Each row is one of 11 point defects in crystals that contain antimony, with its distance to the site's neighbours and change in volume per atom as calculated with PET-OMat-S+D3(BJ) in UPET 0.3.1.

```
crystal      crystal structure                      defect  mean distance to neighbours (Å)  change in volume (%)
Sb2Te3                    R-3m  Lu-doped, cell of 35 atoms                             3.02                   0.5
SbSeI                     Pnma                    12.5% Te                             2.99                  -1.2
BiSb3Te6                    Cm  Sc-doped, cell of 30 atoms                             2.95                  -0.4
In2SbP                    Pmm2                    12.5% Te                             2.90                   0.6
Al2GaIn2Sb5                 Cm                    16.7% Hg                             2.78                  -0.3
TaNbSb2                   Imm2                    5.56% Se                             2.68                  -1.0
CoSb3                     Im-3  Pt-doped, cell of 32 atoms                             2.64                   1.9
AlGa5Sb2As4                 Cm  Cd-doped, cell of 24 atoms                             2.64                   1.3
GaIn3Sb2As2               P3m1  Ge-doped, cell of 32 atoms                             2.64                   0.4
AlSbSe3                   P3m1                    14.3% Ti                             2.58                  -1.0
Al2Ga4SbAs5               P3m1                      25% Be                             2.35                  -2.3
```

Here the distance to the site's neighbours doesn't say much about the change in volume per atom, and the two don't line up in any clear way. If we look down the distance to the site's neighbours column, Lu-doped Sb2Te3 has the largest distance to the site's neighbours, 3.02 Å, while Al2Ga4SbAs5 with 25% Be has the smallest distance to the site's neighbours, 2.35 Å.